Computed densities of states near the Fermi level for a set of crystals that contain nitrogen

For 8 crystals that contain nitrogen, we report the densities of states near the Fermi level as obtained from calculations with PBE, run in VASP 6.6.1. Structural relaxation was done in a separate, earlier step with PBEsol, and the values here were computed on the resulting structures. The mean atomic mass is included for reference and comes from the formula, not from the calculations.

| crystal | mean atomic mass (u) | DOS within 0.2 eV of the Fermi level (states/eV per atom) |
|---|---|---|
| InB4N5 (R3m) | 22.81 | 0.20 |
| Mn3Al2Co3N2 (Pmmm) | 42.36 | 0.78 |
| Sc4CN3 (Pm-3m) | 29.23 | 0.24 |
| AlInAsN (R3m) | 57.68 | 0.09 |
| HfCrN2 (P-3m1) | 64.62 | 0.30 |
| Ti3Nb2N5 (Immm) | 39.94 | 0.45 |
| Zr3CN2 (Immm) | 52.28 | 0.29 |
| Zr2TiN3 (P-3m1) | 45.39 | 0.34 |

The density of states near the Fermi level is highest for Mn3Al2Co3N2, with 0.78 states/eV per atom, and lowest for AlInAsN, with 0.09 states/eV per atom. No clear trend connects the density of states near the Fermi level with the mean atomic mass here.